We calculated the distance to the site's neighbours and substitution energy of 13 point defects in crystals that contain aluminium with PBEsol, using GPAW. The results are given in the table.

```
crystal      crystal structure                             defect  mean distance to neighbours (Å)  substitution energy (eV)
Al2CuS4                      –  Ge-doped, sheet, cell of 28 atoms                            2.486                       1.9
AlGa2As3                  Imm2         Ge-doped, cell of 30 atoms                            2.509                       1.3
Al2Ga2SbAs3               Pmm2         Se-doped, cell of 32 atoms                            2.571                      -0.3
GaAlAs2                    R3m         Cd-doped, cell of 28 atoms                            2.585                       1.2
Al2Ga2InAs5                R3m         Sn-doped, cell of 30 atoms                            2.623                       1.2
NbAlRu2                Heusler         Ti-doped, cell of 32 atoms                            2.642                      -0.6
Al3Pt2                   P-3m1         In-doped, cell of 45 atoms                            2.676                       1.3
Al5Cu                    P-3m1         Ag-doped, cell of 24 atoms                            2.753                       0.2
Ti4AlSi3                I4/mmm         As-doped, cell of 32 atoms                            2.765                       0.4
AlSb                      Pa-3         Hg-doped, cell of 32 atoms                            2.804                       0.4
Ti2NbAl3                 P-3m1         Ge-doped, cell of 36 atoms                            2.814                      -0.4
BaSrAlGa3                 P3m1         Na-doped, cell of 24 atoms                            3.429                       1.4
BaAl4                   I4/mmm          K-doped, cell of 25 atoms                            3.529                       1.6
```

In this set, the distance to the site's neighbours does not follow the substitution energy in any clear way. We consider neutral defects only. The energies assume that atoms are exchanged with the pure elements.